Here are formation energy and mean nearest-neighbour distance for 18 crystals that contain gold. The calculations used PBE and were carried out in SIESTA. The mean atomic mass follows directly from the formula of each crystal.

| crystal | formation energy (eV/atom) | mean atomic mass (u) | mean nearest-neighbour distance (Å) |
|---|---|---|---|
| AuSiAs (half-Heusler) | 0.30 | 99.99 | 2.7209 |
| AuBi4 (P4/nbm) | 0.07 | 206.58 | 3.0670 |
| Cu5AuSn6 (C2/m) | 0.02 | 102.25 | 2.6597 |
| YVCoAu (Amm2) | -0.01 | 98.94 | 2.4919 |
| Au4GePbP4 (Amm2) | -0.01 | 119.16 | 2.3933 |
| Al2Cd4AuIr (R3m) | -0.05 | 111.60 | 2.7518 |
| Au2PbP2 (Cmcm) | -0.08 | 132.62 | 2.4258 |
| BeAu (CsCl type) | -0.13 | 102.99 | 2.5715 |
| NaAu3 (Fm-3m) | -0.13 | 153.47 | 2.8991 |
| CdAu3 (Cu3Au type) | -0.13 | 175.83 | 2.9785 |
| AlAgAu (R3m) | -0.14 | 110.61 | 2.7223 |
| CuAuO (Cmme) | -0.15 | 92.17 | 1.9309 |
| Au2PdSn3 (R-3c) | -0.24 | 142.75 | 2.8250 |
| Au5HgSbO6 (P-31c) | -0.27 | 107.94 | 2.1614 |
| GaAuSeS (I2_12_12_1) | -0.35 | 94.43 | 2.4112 |
| TlAuO2 (P6_3/mmc) | -0.38 | 108.34 | 2.1227 |
| LuYAuOs (F-43m) | -0.50 | 162.77 | 2.9917 |
| Ba2Au3Sb3O8 (R32) | -1.05 | 84.93 | 2.3186 |

The mean nearest-neighbour distance ranges from 1.9309 Å for CuAuO to 3.0670 Å for AuBi4. A higher mean atomic mass tends to go with a larger mean nearest-neighbour distance. Compare Au4GePbP4 with AuSiAs. The mean atomic mass of Au4GePbP4, 119.16 u, is higher than the 99.99 u of AuSiAs. The mean nearest-neighbour distance of Au4GePbP4, 2.3933 Å, is smaller than the 2.7209 Å of AuSiAs. This goes against the tendency.